Calculations with MACE-MPA-0 in MACE 0.3.16 gave the Young's modulus, maximum zone-centre phonon frequency without LO shift and Debye temperature of 10 crystals that contain germanium, which are listed in the table. These calculations did not show whether all of these crystals can be made, and some of them exist only on paper.

| crystal | Young's modulus (GPa) | max. phonon at Γ, no LO shift (cm⁻¹) | elastic Debye temperature (K) |
|---|---|---|---|
| GaCo3Ge2 (P6/mmm) | 215.6 | 306.8 | 454 |
| Cr6CdGe (Pm-3) | 180.4 | 242.2 | 414 |
| Ge2SnC3 (P3m1) | 175.9 | 868.0 | 468 |
| Ta3Si4Ge2 (C2) | 350.7 | 356.7 | 507 |
| HfCo6Si3Ge3 (P-6m2) | 263.7 | 405.4 | 498 |
| Zr2ZnNi2Ge (Amm2) | 158.7 | 266.7 | 372 |
| Co8Si7Ge (Cm) | 215.2 | 387.0 | 521 |
| ZrHf2Ge3N8 (P1) | 129.2 | 705.8 | 372 |
| BaGeO3 (R-3m) | 153.3 | 637.6 | 432 |
| GaFe6Ge2 (P-62m) | 102.4 | 263.6 | 309 |

A higher Debye temperature tended to go with a higher Young's modulus in this table. An example that did not follow was Co8Si7Ge against HfCo6Si3Ge3. The Debye temperature was 521 K for Co8Si7Ge and 498 K for HfCo6Si3Ge3, yet the Young's modulus of Co8Si7Ge (215.2 GPa) was lower than that of HfCo6Si3Ge3 (263.7 GPa). The mean Young's modulus was 276.5 GPa for the 3 crystals that contain silicon and 159.4 GPa for the rest.